# Crystals of space group P4/mmm: calculated shear modulus, formation energy and transverse speed of sound

Below are calculated values of the shear modulus, formation energy and transverse speed of sound for 14 crystals of space group P4/mmm, obtained with MACE-MPA-0 in MACE.

```
crystal    shear modulus (GPa)  formation energy (eV/atom)  transverse speed of sound (km/s)
CsTlI2Br                  4.64                     -1.1015                               1.0
GaAuTeSe                 26.06                     -0.1800                               1.8
BaSnSeO2                 42.56                     -1.5473                               2.7
SmTiSO2                  51.70                     -2.5226                               3.0
AlCo2Ag                  55.16                      0.0691                               2.6
SrCaCu2O4                63.49                     -1.8834                               3.5
Sr2NbRuO6                64.02                     -2.4840                               3.3
ZrHfB2                   80.96                     -0.4082                               3.1
Ta4Co2WMo                87.68                     -0.1077                               2.4
CsNaNb2O6                94.34                     -2.4341                               4.2
Fe8Co7Ni                 99.74                     -0.0435                               3.5
Cr2Fe2C                 107.00                      0.1167                               3.9
NbCrCN                  107.60                     -0.4492                               3.9
DyYN2                   119.94                     -1.7561                               3.9
```

Across the table, the formation energy ranges from -2.5226 eV/atom for SmTiSO2 to 0.1167 eV/atom for Cr2Fe2C. Sorting the crystals by formation energy gives no clear ordering of the transverse speed of sound. For the 5 crystals that contain oxygen, the mean formation energy comes to -2.1743 eV/atom, and for the rest it comes to -0.4289 eV/atom.